## Minimum direct gaps across crystals of three elements

I calculated the minimum direct gaps for 10 crystals of three elements with WC, using PySCF 2.15.1, and put the results in the table below. Structural relaxation was done separately, with r2SCAN, before any of these values were calculated. The mean atomic mass column comes straight from the formula, not from the calculations.

| crystal | structure | mean atomic mass (u) | minimum direct gap (eV) |
|---|---|---|---|
| GaInN2 | I-42d | 53 | 0.34 |
| K2As4S7 | C2/c | 46 | 1.87 |
| CsSrCl3 | cubic perovskite | 65 | 5.15 |
| SrHfO3 | cubic perovskite | 63 | 4.10 |
| LiZnP | half-Heusler | 34 | 1.48 |
| B2SbAs | Cm | 55 | 0.59 |
| HfGeO3 | cubic perovskite | 60 | 1.86 |
| YHO2 | Pmn2_1 | 30 | 4.91 |
| K2Bi4S7 | C2/c | 88 | 1.48 |
| Hf2CN4 | P-3m1 | 61 | 2.78 |

The minimum direct gap and the mean atomic mass don't appear to be related in any obvious way here. Averaged over the 3 crystals that contain oxygen, the minimum direct gap is 3.62 eV, compared with 1.96 eV for the others.